Using CP2K with LDA, we obtained the mean nearest-neighbour distance and density of 9 crystals of space group P-4m2 that contain carbon, listed in the table below. The mean atomic mass column is computed from the chemical formula alone.

| crystal | mean atomic mass (u) | mean nearest-neighbour distance (Å) | density (g/cm³) |
|---|---|---|---|
| SnPb2C | 136 | 2.4658 | 9.1 |
| Zr3Ti3In2C2 | 67 | 2.3267 | 6.8 |
| SiSn2C | 69 | 2.3049 | 5.7 |
| GeSn4C3 | 73 | 2.2260 | 6.8 |
| Ge3C | 57 | 2.1313 | 5.9 |
| SiGe2C | 46 | 2.1165 | 4.9 |
| SiSnC2 | 43 | 1.9623 | 5.7 |
| MoSiC2 | 37 | 1.9188 | 5.4 |
| GeSiC2 | 31 | 1.8957 | 4.8 |

In most pairs of crystals, the one with the larger mean nearest-neighbour distance also has the higher mean atomic mass. Compare Zr3Ti3In2C2 and GeSn4C3: the mean nearest-neighbour distance is 2.3267 Å for Zr3Ti3In2C2 and 2.2260 Å for GeSn4C3, while the mean atomic mass is 67 u and 73 u. Against the tendency, the mean atomic mass of Zr3Ti3In2C2 is lower.